## Computed density, formation energy and volume per atom for crystals that contain mercury

The table below holds the density, formation energy and volume per atom of 11 crystals that contain mercury, obtained from PBEsol calculations performed in Quantum ESPRESSO. Unlike the other columns, the mean atomic mass comes directly from the formula, not from the calculations.

```
crystal               density (g/cm³)  formation energy (eV/atom)  mean atomic mass (u)  volume per atom (Å³)
Mg5Cd2Hg3TeSeS8 (Pm)            4.678                       -0.81                  70.6                  25.0
CdHgO2 (R3m)                    8.457                       -0.60                  86.2                  16.9
NaAgHgO2 (I4mm)                 7.884                       -0.58                  72.7                  15.3
ZnHgS2 (P-4m2)                  6.205                       -0.48                  82.5                  22.1
Cd2HgS3 (Cmc2_1)                5.766                       -0.48                  86.9                  25.0
LiHg (CsCl type)                9.934                       -0.43                 103.8                  17.3
In2HgSe4 (Aem2)                 6.285                       -0.42                 106.6                  28.2
Cd3Hg2Se5 (I-4m2)               6.594                       -0.41                 113.3                  28.5
Hg2SeS (R3m)                    7.832                       -0.18                 128.1                  27.2
CdHg4Te5 (R3m)                  7.433                       -0.17                 155.3                  34.7
ZnHg2PbTe4 (Pmm2)               6.964                       -0.15                 148.0                  35.3
```

Among these crystals, the volume per atom of ZnHg2PbTe4 is largest, at 35.3 Å³. That of NaAgHgO2 is smallest, at 15.3 Å³. A higher formation energy mostly goes with a larger volume per atom. Compared with Mg5Cd2Hg3TeSeS8, LiHg has a higher formation energy, -0.43 eV/atom against -0.81 eV/atom, and nevertheless a smaller volume per atom, 17.3 Å³ against 25.0 Å³. The 3 crystals that contain tellurium have a mean volume per atom of 31.7 Å³, the others one of 22.6 Å³.